### Films that contain calcium: mean nearest-neighbour distance and surface energy

Listed below are 12 films that contain calcium with their mean nearest-neighbour distance and surface energy, as calculated with MACE-MPA-0 in MACE 0.3.16.

| crystal | crystal structure | film | mean nearest-neighbour distance (Å) | surface energy (J/m²) |
|---|---|---|---|---|
| CaLaAlO4(100) | I4mm | 9.3 Å | 2.045 | 1.28 |
| CaAlCuSb2(11-20) | P3m1 | 4.4 Å | 2.687 | 0.40 |
| CaMg2Bi2(0001) | P-3m1 | 22.8 Å | 2.986 | 0.45 |
| CaCo2As2(101) | I4/mmm | 7.5 Å | 2.420 | 0.95 |
| CaBr2(001) | rutile | 11.0 Å | 2.841 | 0.33 |
| SrCaO2(11-20) | P-6m2 | 5.1 Å | 2.267 | 1.15 |
| CaSnO3(0001) | R-3 | 5.1 Å | 2.118 | 0.84 |
| CaCuSb(11-20) | P6_3/mmc | 6.6 Å | 2.739 | 0.85 |
| Ca4Sb2Se(11-20) | P-6m2 | 12.4 Å | 2.957 | 0.54 |
| Ca2CuCl2O2(100) | I4/mmm | 3.8 Å | 2.286 | 0.56 |
| Ca3AsN(001) | Pnma | 13.3 Å | 2.489 | 0.78 |
| CaNiAgP2(100) | I-4m2 | 8.1 Å | 2.441 | 0.75 |

The surface energy ranged from 0.33 J/m² for CaBr2(001) to 1.28 J/m² for CaLaAlO4(100). The crystals with the higher surface energy generally had the smaller mean nearest-neighbour distance. Compared with Ca2CuCl2O2(100), CaCuSb(11-20) had a higher surface energy, 0.85 J/m² against 0.56 J/m², but a larger mean nearest-neighbour distance, 2.739 Å against 2.286 Å, contrary to the tendency. For the 4 crystals that contain oxygen, the mean surface energy came to 0.96 J/m². The remaining crystals averaged 0.63 J/m².